Young's modulus and bulk modulus of crystals of two elements

Below are Young's modulus and bulk modulus of 12 crystals of two elements. None of the values is measured. They were computed in SevenNet with SevenNet-0. The formula determines the mean atomic mass. No calculation was involved.

| crystal | structure | mean atomic mass (u) | Young's modulus (GPa) | bulk modulus (GPa) |
|---|---|---|---|---|
| In2Cd | antifluorite | 114.0 | 15.19 | 38.98 |
| Li3Y | Fm-3m | 27.4 | 23.77 | 22.96 |
| CaTe3 | P4/mmm | 105.7 | 39.17 | 40.41 |
| CuAg | WC type | 85.7 | 67.03 | 101.25 |
| NbMo2 | I4/mmm | 94.9 | 97.79 | 222.88 |
| CoCu3 | Cu3Au type | 62.4 | 122.93 | 156.79 |
| CoW | WC type | 121.4 | 184.24 | 348.55 |
| Ni3Ir | R-3m | 92.1 | 205.12 | 247.47 |
| NiRh3 | Cu3Au type | 91.9 | 211.02 | 268.58 |
| Co4B3 | C2/c | 38.3 | 271.09 | 278.96 |
| Hf6C5 | C2/m | 102.8 | 283.95 | 207.55 |
| NbN | NiAs type | 53.5 | 362.57 | 299.73 |

- CoW has the highest bulk modulus in the table: 348.55 GPa. Li3Y has the lowest: 22.96 GPa.
- The Young's modulus and the bulk modulus tend to rise together. Crystals with a higher Young's modulus mostly have a higher bulk modulus.
- Not every pair fits. For Hf6C5, the Young's modulus is 283.95 GPa, higher than the 184.24 GPa of CoW. Its bulk modulus of 207.55 GPa is lower than the 348.55 GPa of CoW.